# Calculated formation energy, elastic constant C44 and maximum atomic spin moment for crystals that contain oxygen

In the following table, 6 crystals that contain oxygen are compared by their formation energy, elastic constant C44 and maximum atomic spin moment. These values come from calculations with PBEsol in VASP.

```
crystal    structure  formation energy (eV/atom)  C44 (GPa)  max. spin moment of an atom (μB)
Sc2TiBiO6         R3                      -2.832         62                               0.3
Ca2TiMnO6      Fm-3m                      -2.813        101                               2.6
Sr2LuFeO6      Fm-3m                      -2.576         61                               2.3
MgCr2O4       spinel                      -2.263         96                               2.8
MgCuO2         P-4m2                      -1.555         33                               0.5
K2NiO2        I4/mmm                      -1.165         12                               1.2
```

The elastic constant C44 ranges from 12 GPa for K2NiO2 up to 101 GPa for Ca2TiMnO6. The elastic constant C44 and the formation energy tend to move in opposite directions, so a higher elastic constant C44 usually comes with a lower formation energy. An exception is Ca2TiMnO6: its elastic constant C44 is higher than that of Sc2TiBiO6 (101 GPa against 62 GPa), yet its formation energy is higher (-2.813 eV/atom against -2.832 eV/atom).